The table lists the band gap and formation energy of 10 crystals of space group Pna2_1, calculated with r2SCAN in GPAW 26.7.0. Unlike the other columns, the mean atomic mass comes directly from the formula, not from the calculations.

```
crystal  mean atomic mass (u)  band gap (eV)  formation energy (eV/atom)
LiGaSe2                  58.7           2.71                      -1.056
InAlN2                   42.5           2.06                      -0.839
ZnP2                     42.4           1.66                      -0.337
BeSiN2                   16.3           5.84                      -1.349
LiInSe2                  69.9           2.16                      -1.047
WMoC                     97.3           0.00                      -0.127
MgZnO2                   30.4           2.73                      -2.246
ScInO3                   41.6           3.29                      -2.787
AlAgO2                   41.7           1.25                      -2.071
VWC                      82.3           0.00                      -0.385
```

Crystals with a higher mean atomic mass tend to have a higher formation energy as well. LiInSe2 departs from this trend: its mean atomic mass of 69.9 u exceeds the 42.4 u of ZnP2, yet its formation energy of -1.047 eV/atom is lower than the -0.337 eV/atom of ZnP2. Crystals that contain oxygen, 3 in number, average -2.368 eV/atom in formation energy, while the rest average -0.734 eV/atom.